### On the minimum direct gaps of crystals of three elements

The table lists the minimum direct gaps of 12 crystals of three elements, calculated with PBE0@PBE in GPAW 26.7.0. Relaxation of the crystal structures had been done with PBEsol before the present calculations. Unlike the other columns, the mean atomic mass is taken from the formula, not from the calculations.

| crystal | structure | minimum direct gap (eV) | mean atomic mass (u) |
|---|---|---|---|
| Li8HfO6 | R-3 | 8.150 | 22.00 |
| GaAl3N4 | P3m1 | 5.347 | 25.84 |
| CdHg2S3 | C2 | 2.803 | 101.63 |
| MgWO4 | I4_1/amd | 6.878 | 45.36 |
| Si3Ge3N8 | C2 | 5.324 | 29.59 |
| MgZnSe2 | R3m | 3.345 | 61.91 |
| TaNbO5 | I4mm | 3.834 | 50.55 |
| Sr3P2O8 | R-3m | 8.440 | 34.83 |
| RbNaF2 | R-3m | 8.746 | 36.61 |
| CaMgTe2 | P3m1 | 3.798 | 79.90 |
| NaMgF3 | Cmcm | 9.879 | 20.86 |
| SiGeO4 | I4_1md | 5.761 | 27.45 |

In most cases, where the mean atomic mass is higher, the minimum direct gap is smaller. RbNaF2 and GaAl3N4 go against this tendency: RbNaF2 has the higher mean atomic mass of the two (36.61 u against 25.84 u), yet its minimum direct gap, 8.746 eV, is larger than that of GaAl3N4, 5.347 eV. With 9.879 eV, NaMgF3 has the largest minimum direct gap of all, while the minimum direct gap of CdHg2S3, 2.803 eV, is the smallest in the table.